Each row is one of 12 crystals of space group P4_2/mnm, with its minimum optical phonon frequency, mean nearest-neighbour distance and band gap as calculated with PBEsol in the unnamed code.

```json
[
  {"crystal": "GaN", "min. optical phonon at Γ (cm⁻¹)": 76.78, "mean nearest-neighbour distance (Å)": 1.917, "band gap (eV)": 1.9},
  {"crystal": "LuCo4P2", "min. optical phonon at Γ (cm⁻¹)": 96.22, "mean nearest-neighbour distance (Å)": 2.304, "band gap (eV)": 0.0},
  {"crystal": "MgO", "min. optical phonon at Γ (cm⁻¹)": 103.24, "mean nearest-neighbour distance (Å)": 1.956, "band gap (eV)": 3.4},
  {"crystal": "SnO2", "min. optical phonon at Γ (cm⁻¹)": 103.38, "mean nearest-neighbour distance (Å)": 2.066, "band gap (eV)": 0.9},
  {"crystal": "NbNi4P2", "min. optical phonon at Γ (cm⁻¹)": 126.85, "mean nearest-neighbour distance (Å)": 2.254, "band gap (eV)": 0.0},
  {"crystal": "MgS", "min. optical phonon at Γ (cm⁻¹)": 41.88, "mean nearest-neighbour distance (Å)": 2.428, "band gap (eV)": 3.3},
  {"crystal": "SiO2", "min. optical phonon at Γ (cm⁻¹)": 215.87, "mean nearest-neighbour distance (Å)": 1.766, "band gap (eV)": 5.4},
  {"crystal": "CdSe", "min. optical phonon at Γ (cm⁻¹)": 12.64, "mean nearest-neighbour distance (Å)": 2.610, "band gap (eV)": 0.7},
  {"crystal": "ZnSe", "min. optical phonon at Γ (cm⁻¹)": 19.45, "mean nearest-neighbour distance (Å)": 2.417, "band gap (eV)": 1.4},
  {"crystal": "GeO2", "min. optical phonon at Γ (cm⁻¹)": 148.56, "mean nearest-neighbour distance (Å)": 1.884, "band gap (eV)": 1.6},
  {"crystal": "MoO2", "min. optical phonon at Γ (cm⁻¹)": 145.81, "mean nearest-neighbour distance (Å)": 1.992, "band gap (eV)": 0.0},
  {"crystal": "MgCu4P2", "min. optical phonon at Γ (cm⁻¹)": 82.60, "mean nearest-neighbour distance (Å)": 2.339, "band gap (eV)": 0.0}
]
```

If we look down the minimum optical phonon frequency column, SiO2 has the highest minimum optical phonon frequency, 215.87 cm⁻¹, while CdSe has the lowest minimum optical phonon frequency, 12.64 cm⁻¹. Most of the time, the crystal with the higher minimum optical phonon frequency is the one with the smaller mean nearest-neighbour distance. Take NbNi4P2 and GaN, though. The minimum optical phonon frequency of NbNi4P2 is higher, 126.85 cm⁻¹ to 76.78 cm⁻¹, but its mean nearest-neighbour distance, at 2.254 Å, is larger than the 1.917 Å of GaN. The 5 crystals that contain oxygen have a mean minimum optical phonon frequency of 143.37 cm⁻¹, and the rest a mean of 65.20 cm⁻¹.